# Crystals of four elements: minimum direct gaps

Table lists 11 crystals of four elements with minimum direct gaps, calculated with PBE in FLEUR. Relaxation was done separately, with LDA. Note on mean atomic mass: derived from the formula only.

| crystal | mean atomic mass (u) | minimum direct gap (eV) |
|---|---|---|
| K2TaNbO6 (Fm-3m) | 44.8 | 1.9 |
| AlGaIn2O6 (Cm) | 42.2 | 2.1 |
| BaCdSbF (P4/nmm) | 97.6 | 0.3 |
| GaInCu2O4 (P2/m) | 47.0 | 0.8 |
| Ca2ZrPbO6 (P4/mmm) | 47.5 | 2.7 |
| LaAl2BiO6 (P4/mmm) | 49.8 | 3.4 |
| Sc2AlGaO6 (P-6m2) | 28.3 | 3.6 |
| Al3GaIn2N6 (P3m1) | 38.7 | 2.4 |
| TaAlGe2O6 (Fm-3m) | 44.9 | 2.1 |
| La2AlGaO6 (C2/m) | 47.1 | 4.1 |
| Li2MoSnO6 (R-3) | 32.5 | 2.8 |

The table gives no clear link between mean atomic mass and minimum direct gap. La2AlGaO6 has the largest minimum direct gap in the table, 4.1 eV. BaCdSbF has the smallest, 0.3 eV.